### Calculated formation energy and degree of spin polarisation near the Fermi level of crystals that contain cobalt

The formation energy and degree of spin polarisation near the Fermi level given here for 14 crystals that contain cobalt are results of LDA calculations run in Quantum ESPRESSO 7.5.

```
crystal         structure  formation energy (eV/atom)  degree of spin polarisation (%)
La2Co3AuSi4         P-4m2                       -0.70                             1.16
MnFeCo3Pt3           Pmmm                       -0.06                             8.33
HfCoSi       half-Heusler                       -0.65                             9.17
Ga2Fe4Co             R-3m                       -0.16                            18.78
Fe2CoNiB2            Fmm2                       -0.33                            31.52
FeCo2Si           Heusler                       -0.37                            63.16
GaInCo4             P-6m2                        0.15                            64.40
Co4Cu                Immm                        0.08                            67.09
Fe4CoNiPt2            R3m                        0.05                            67.25
Fe5Co3Ni2          P4/mmm                        0.06                            70.32
CoNi2Cu              Cmmm                        0.06                            70.45
Co2IBr3             P-6m2                       -0.22                            71.43
Co3Pd4               C2/m                        0.07                            72.23
CoCuAg               I4mm                        0.31                            72.79
```

As a tendency, the formation energy increases with the degree of spin polarisation near the Fermi level. Compared with GaInCo4, Co2IBr3 goes against the tendency. Its degree of spin polarisation near the Fermi level is higher (71.43 % against 64.40 %), but its formation energy is lower (-0.22 eV/atom against 0.15 eV/atom). The mean formation energy is -0.57 eV/atom for the 3 crystals that contain silicon and 0.00 eV/atom for the others. The formation energy ranges from -0.70 eV/atom for La2Co3AuSi4 to 0.31 eV/atom for CoCuAg.

Whether all of these crystals can be made is not shown by the calculations. Some exist only on paper.